### Table of calculated maximum zone-centre phonon frequency without LO shift and effective electron mass for crystals of space group I-4m2

Calculations with VASP 6.6.1 at the PBEsol level yielded the maximum zone-centre phonon frequency without LO shift and effective electron mass reported below for 15 crystals of space group I-4m2.

| crystal | max. phonon at Γ, no LO shift (cm⁻¹) | electron mass (mₑ) |
|---|---|---|
| B3PN2 | 1034.53 | 0.410 |
| ZrGeO4 | 717.43 | 0.599 |
| ZrTiO4 | 659.99 | 0.728 |
| Al2BP3 | 639.41 | 0.325 |
| Mg4CdO5 | 637.71 | 0.339 |
| Sc2AlInN4 | 606.33 | 0.449 |
| MgZn2O3 | 578.83 | 0.219 |
| YScIn2N4 | 522.45 | 0.192 |
| LiZnAgS2 | 462.33 | 0.107 |
| CaLiGaP2 | 454.88 | 0.272 |
| CaLiAgS2 | 387.88 | 0.229 |
| Zn4CdS5 | 329.16 | 0.159 |
| Zn3SeS2 | 320.26 | 0.140 |
| Zn5Se4S | 299.56 | 0.105 |
| MgZn2Te3 | 285.54 | 0.110 |

The effective electron mass and the maximum zone-centre phonon frequency without LO shift tend to increase together, so that crystals whose effective electron mass is larger mostly show a higher maximum zone-centre phonon frequency without LO shift. For Zn4CdS5 and LiZnAgS2 the tendency does not hold. With 0.159 mₑ, the effective electron mass of Zn4CdS5 is larger than the 0.107 mₑ of LiZnAgS2, yet its maximum zone-centre phonon frequency without LO shift, 329.16 cm⁻¹, is lower than 462.33 cm⁻¹.

Another case of this kind is ZrTiO4, whose effective electron mass of 0.728 mₑ exceeds the 0.410 mₑ of B3PN2, yet whose maximum zone-centre phonon frequency without LO shift of 659.99 cm⁻¹ is lower than the corresponding 1034.53 cm⁻¹. The 5 crystals that contain sulfur have a mean maximum zone-centre phonon frequency without LO shift of 359.84 cm⁻¹, while the remaining ones average 613.71 cm⁻¹. The maximum zone-centre phonon frequency without LO shift ranges from 285.54 cm⁻¹ for MgZn2Te3 to 1034.53 cm⁻¹ for B3PN2.